Calculations with LDA in GPAW 26.7.0 with local orbitals provided the band gaps of 6 crystals that contain scandium, which are listed in the table below. Structural relaxation preceded these calculations and was performed with r2SCAN. The mean atomic mass in the table is not a calculated result but follows directly from the chemical formula.

```
crystal,mean atomic mass (u),band gap (eV)
ScSb (P6_3/mmc),83.4,0.00
Sc3Al2GaN6 (Amm2),28.5,1.42
Sc3Al2InN6 (Amm2),32.3,1.40
ScNbSi2O8 (I-4m2),26.8,2.68
Sc5GaN6 (P-6m2),31.5,0.87
ScAuSi (P-6m2),90.0,0.00
```

A crystal with a higher mean atomic mass usually has a smaller band gap, with some exceptions. The comparison of Sc3Al2InN6 with Sc5GaN6 departs from the trend: the mean atomic mass is 32.3 u for Sc3Al2InN6 and 31.5 u for Sc5GaN6, but the band gap is 1.40 eV and 0.87 eV, so Sc3Al2InN6 has the larger value.